The following table gives calculated values of the density, volume per atom and minimum direct gap for 7 crystals that contain antimony. All calculations were carried out with rev-vdW-DF2 in VASP.

```
crystal            density (g/cm³)  volume per atom (Å³)  minimum direct gap (eV)
Sb2Se3 (Pnma)                5.832                  27.4                     0.79
SbSBr (Pnma)                 4.871                  26.6                     1.76
SbSCl (Pnma)                 4.187                  25.0                     1.70
Sc2Sb2Te3Se3 (Pm)            5.608                  28.2                     0.47
Bi2Sb2Te5Se (Pm)             6.958                  32.9                     0.22
Sb4Te4SeS (Cm)               6.114                  30.1                     0.29
SbSI (Pnma)                  5.239                  29.7                     1.58
```

- Where the density was higher, the minimum direct gap was mostly smaller.
- One exception was Sb2Se3: its density was higher than that of Sc2Sb2Te3Se3 (5.832 g/cm³ against 5.608 g/cm³), yet its minimum direct gap, 0.79 eV, was larger than the 0.47 eV of Sc2Sb2Te3Se3.
- The series SbSCl 4.187 g/cm³, SbSBr 4.871 g/cm³, SbSI 5.239 g/cm³ showed a steady rise of the density as one element was replaced by the next one down its group.
- The 4 crystals that contain selenium had a mean density of 6.128 g/cm³, the others one of 4.766 g/cm³.
- The values of the density spanned the range between SbSCl, with 4.187 g/cm³, and Bi2Sb2Te5Se, with 6.958 g/cm³.